We computed the density and volume per atom of 10 crystals that contain tellurium at the PBEsol level in VASP, and the table gathers the values. The mean atomic mass is not produced by the calculations but is fixed by the formula.

```
crystal                density (g/cm³)  volume per atom (Å³)  mean atomic mass (u)
CdPbTe2 (P4/mmm)                 7.882                 30.28                   144
CdSnPbTe3 (I4mm)                 7.436                 30.56                   137
Na4AgAu3Te2Se2 (Fmm2)            7.305                 22.81                   100
ZnPbTe2 (P-4m2)                  6.080                 36.03                   132
MgCd3Te4 (Pm)                    5.318                 34.03                   109
Mg4TeSeS2 (Cmmm)                 3.768                 20.27                    46
In2Sb2Te3Se3 (Imm2)              6.621                 27.41                   109
Ge3TeSeS (Cm)                    5.614                 22.51                    76
Ga2TeSeS (Cc)                    4.725                 26.57                    76
Mg3Cd3TeS5 (P3m1)                3.858                 25.04                    58
```

ZnPbTe2 has the largest volume per atom in the table, at 36.03 Å³, and Mg4TeSeS2 has the smallest volume per atom, at 20.27 Å³. Crystals with a higher mean atomic mass mostly show a larger volume per atom too, although not every pair need follow this. The trend does not hold for CdPbTe2 and ZnPbTe2. Although the mean atomic mass of CdPbTe2 is higher (144 u versus 132 u), its volume per atom (30.28 Å³) is smaller than that of ZnPbTe2 (36.03 Å³). Splitting the table, we find a mean volume per atom of 23.91 Å³ for the 5 crystals that contain selenium and of 31.19 Å³ for all others.